### Effective hole mass, effective electron mass and minimum direct gap across crystals of four elements

We calculated the effective hole mass, effective electron mass and minimum direct gap of 9 crystals of four elements. The method was PBE+D3, and the runs were done in CP2K. One point on the geometry. The structures come from an earlier relaxation with PBEsol.

| crystal | structure | hole mass (mₑ) | electron mass (mₑ) | minimum direct gap (eV) |
|---|---|---|---|---|
| CsAgPb2Br6 | P4/mmm | 0.3 | 0.53 | 1.327 |
| Na2LuAgI6 | Fm-3m | 0.5 | 0.38 | 2.169 |
| Al5SbAs3P | R3m | 0.3 | 0.33 | 0.721 |
| Mg2SiSnN4 | I-4 | 1.1 | 0.27 | 2.660 |
| K2LuAgI6 | Fm-3m | 0.5 | 0.22 | 2.296 |
| Rb2LuAgI6 | Fm-3m | 0.5 | 0.22 | 2.295 |
| Cs2LuAgI6 | Fm-3m | 0.5 | 0.21 | 2.303 |
| CsKPb2Br6 | P4/mmm | 0.1 | 0.19 | 1.389 |
| MgZn4CdSe6 | C2 | 0.3 | 0.11 | 1.321 |

For these crystals, the effective electron mass and the effective hole mass show no clear link. In the table, CsAgPb2Br6 has the largest effective electron mass. That value is 0.53 mₑ. At the other end sits MgZn4CdSe6, with 0.11 mₑ.